## Bulk modulus, transverse speed of sound and Young's modulus of crystals of four elements

The table lists bulk modulus, transverse speed of sound and Young's modulus for 8 crystals of four elements. All values were calculated with SevenNet-0 in SevenNet 0.13.0.

| crystal | structure | bulk modulus (GPa) | transverse speed of sound (km/s) | Young's modulus (GPa) |
|---|---|---|---|---|
| BaSrTa2O6 | Fm-3m | 171 | 3.0 | 196.71 |
| LaCN2F | Cmcm | 94 | 2.7 | 92.44 |
| Sc2AlInO6 | P-6m2 | 170 | 3.8 | 175.93 |
| CoNiCuRu | I-4m2 | 202 | 2.0 | 114.13 |
| MgGa2Te2Se2 | C2 | 27 | 1.6 | 30.60 |
| ZrHf2SnO8 | Pmmm | 188 | 3.4 | 224.43 |
| Na3Li4AgS4 | P-43m | 38 | 2.3 | 32.63 |
| Fe2CoNi4Pd | Pmmm | 162 | 2.3 | 129.85 |

At 3.8 km/s, the transverse speed of sound of Sc2AlInO6 is the highest in the table. The lowest is that of MgGa2Te2Se2, at 1.6 km/s. Where the Young's modulus is higher, the transverse speed of sound is usually higher as well.

Compare CoNiCuRu (Young's modulus 114.13 GPa, transverse speed of sound 2.0 km/s) with Na3Li4AgS4 (Young's modulus 32.63 GPa, transverse speed of sound 2.3 km/s). CoNiCuRu has the higher Young's modulus, yet the lower transverse speed of sound. A mean transverse speed of sound of 3.4 km/s is found for the 3 crystals that contain oxygen, against 2.2 km/s for the rest.